Results for crystals that contain arsenic: shear modulus and elastic constant C33

For 6 crystals that contain arsenic, the shear modulus and elastic constant C33 were calculated with optB88-vdW using SIESTA, and the results are collected in the table below.

```
crystal,shear modulus (GPa),C33 (GPa)
CdAsSe3 (R-3),16,36.98
BaLiAs (P-6m2),24,78.81
Al3Sb2As (I-4m2),32,82.42
BaAgAs (P-6m2),30,83.76
Li2PbAsN (P4/mmm),26,117.49
GaBAsP (R3m),68,221.73
```

- GaBAsP tops the table for shear modulus with 68 GPa, while CdAsSe3 comes last with 16 GPa.
- There is a broad tendency for a higher shear modulus to go with a higher elastic constant C33.
- For Al3Sb2As and Li2PbAsN the pattern is reversed: Al3Sb2As has the higher shear modulus (32 GPa vs 26 GPa) but the lower elastic constant C33 (82.42 GPa vs 117.49 GPa).